For 7 sheets that contain bromine, energy above the bulk, band gap and layer spacing were computed with r2SCAN+D3(BJ), using VASP, and are collected below.

```
crystal      form  energy above the bulk (J/m²)  band gap (eV)  layer spacing (Å)
CdBr2    3 layers                         0.204           3.62               6.34
InBr3    3 layers                         0.185           3.22               6.35
SbBr3    3 layers                         0.161           3.00               6.41
BiBrO    2 layers                         0.329           2.67               8.27
Ag2IBr   3 layers                         0.259           1.33               7.10
TiPBr    2 layers                         0.415           1.01               6.10
WAsBr    2 layers                         0.801           0.00               6.89
```

The largest band gap in the table belongs to CdBr2 (3.62 eV), the smallest band gap to WAsBr (0.00 eV). Sorting by band gap roughly reverses the order by energy above the bulk, with a larger band gap usually meaning a lower energy above the bulk. Compared with SbBr3, CdBr2 has a larger band gap, 3.62 eV against 3.00 eV, and nevertheless a higher energy above the bulk, 0.204 J/m² against 0.161 J/m².